### Overview of volume per atom and density in crystals that contain germanium

This table collects calculated volume per atom and density for 8 crystals that contain germanium. The calculations used PBEsol and were carried out in VASP 6.6.1. No calculation is needed for the mean atomic mass, which is fixed by the formula.

| crystal | structure | volume per atom (Å³) | density (g/cm³) | mean atomic mass (u) |
|---|---|---|---|---|
| Ge2Sb2Te5 | P-1 | 29.876 | 6.341 | 114 |
| Ge3SnSe8 | P-4 | 27.749 | 4.829 | 81 |
| Si6GeSn5 | Cm | 27.617 | 4.182 | 70 |
| Ga2GeTe4 | R-3m | 25.770 | 6.651 | 103 |
| Ni4SiGe | R-3m | 12.577 | 7.382 | 56 |
| HfNi6Si3Ge3 | P-6m2 | 12.542 | 8.482 | 64 |
| TaNi6Si3Ge3 | P-6m2 | 12.284 | 8.685 | 64 |
| Zn4Si2GeSnO12 | R3 | 9.870 | 5.897 | 35 |

The largest and smallest values of volume per atom are found for Ge2Sb2Te5 (29.876 Å³) and Zn4Si2GeSnO12 (9.870 Å³) respectively. The volume per atom mostly increases along with the mean atomic mass, with some exceptions.

The tendency does not hold for TaNi6Si3Ge3 and Ni4SiGe. Although TaNi6Si3Ge3 has a higher mean atomic mass (64 u against 56 u), its volume per atom is smaller (12.284 Å³ against 12.577 Å³). Splitting the table, the 5 crystals that contain silicon give a mean volume per atom of 14.978 Å³ and the others a mean of 27.798 Å³.